## A table of crystals that contain oxygen with their effective electron mass, effective hole mass and band gap

For 13 crystals that contain oxygen, the effective electron mass, effective hole mass and band gap were calculated with r2SCAN+D3(BJ), using VASP 6.6.1, and are collected in the table that follows.

| crystal | structure | electron mass (mₑ) | hole mass (mₑ) | band gap (eV) |
|---|---|---|---|---|
| As2O3 | Fd-3m | 1.31 | 3.217 | 4.540 |
| Sc2CdSnO6 | P-3m1 | 0.57 | 1.947 | 0.849 |
| Ba2PbO4 | Pbam | 0.45 | 1.792 | 1.643 |
| Cu2SO4 | P2/c | 0.69 | 1.775 | 1.067 |
| BaO | P4/nmm | 0.75 | 1.668 | 3.995 |
| ZnSnO3 | R32 | 0.22 | 1.647 | 1.870 |
| AgNO2 | Imm2 | 1.68 | 1.613 | 1.336 |
| LaAl2BiO6 | P4_2/mcm | 0.48 | 1.022 | 3.413 |
| BaO | rock salt | 0.50 | 0.995 | 2.333 |
| Hg2TeO3 | Pma2 | 0.65 | 0.795 | 2.300 |
| SnO | Cmce | 0.31 | 0.743 | 1.639 |
| CdSnO2 | P4/nmm | 0.46 | 0.632 | 1.038 |
| Ba3PbO4 | Amm2 | 0.99 | 0.437 | 2.213 |

- Of the crystals in the table, As2O3 has the largest band gap, at 4.540 eV, and Sc2CdSnO6 the smallest, at 0.849 eV.
- No consistent connection between the band gap and the effective electron mass can be discerned in these data.
- Averaged over the 4 crystals that contain tin, the band gap is 1.349 eV. For the remaining crystals the mean is 2.538 eV.